Table entries give the maximum atomic spin moment and maximum gap near the Fermi level for 9 point defects in crystals that contain oxygen. These values come from r2SCANh calculations carried out in VASP 6.6.1. Each crystal structure had first been relaxed using r2SCAN.

| crystal | crystal structure | defect | max. spin moment of an atom (μB) | max. gap near the Fermi level (eV) |
|---|---|---|---|---|
| Ta2O5 | C2/c | O vacancy (site 2 of 3), cell of 27 atoms | 0.0 | 3.15 |
| BeO | P4_2/mnm | H-doped, cell of 64 atoms | 0.1 | 5.55 |
| Zr2HfTiO8 | Cmmm | P-doped, cell of 24 atoms | 0.3 | 1.55 |
| ZnCdO2 | P3m1 | Cd vacancy (site 1 of 3), cell of 35 atoms | 0.4 | 0.76 |
| Zn2Ni3O8 | P6_3mc | Zn vacancy (4-fold site), cell of 25 atoms | 0.5 | 0.67 |
| Li2O | R-3m | 12.5% N, +2% biaxial strain in the (111) plane | 0.6 | 4.22 |
| MgZnSiO4 | Cm | Ga-doped, cell of 28 atoms | 0.7 | 2.03 |
| BaTiSi3O9 | P-6c2 | H interstitial, cell of 29 atoms | 0.8 | 3.75 |
| SnO2 | P4_2/mnm | Mn-doped, cell of 24 atoms | 3.0 | 2.21 |

There is no discernible relation between the maximum atomic spin moment and the maximum gap near the Fermi level in these data.